**Survey of Debye temperature, bulk modulus and Poisson's ratio in crystals that contain gold**

This table collects the Debye temperature, bulk modulus and Poisson's ratio of 10 crystals that contain gold. The values come from PBE calculations carried out in VASP 6.6.1.

```
crystal                elastic Debye temperature (K)  bulk modulus (GPa)  Poisson's ratio
Co3Au (Cu3Au type)                            388.38                 180            0.284
GaAuO2 (P6_3/mmc)                             337.04                 152            0.340
CuAu (P4/mmm)                                 214.47                 141            0.383
Be5Au (F-43m)                                 634.70                 140            0.170
Ti6AgAu (Fm-3m)                               211.34                 120            0.426
Ni3Au (Cu3Au type)                            336.59                 177            0.331
In2Au (antifluorite)                          157.60                  53            0.347
LaAu3 (P4/mmm)                                115.37                  79            0.425
AlGaAu (half-Heusler)                         215.32                  85            0.365
CsAu3O2 (P-3m1)                                59.29                   9            0.393
```

At the two ends of the range in Debye temperature stand Be5Au, with 634.70 K, and CsAu3O2, with 59.29 K. A higher Debye temperature generally goes with a lower Poisson's ratio. CuAu and In2Au depart from this. CuAu has the higher Debye temperature (214.47 K against 157.60 K), yet its Poisson's ratio is higher (0.383 against 0.347).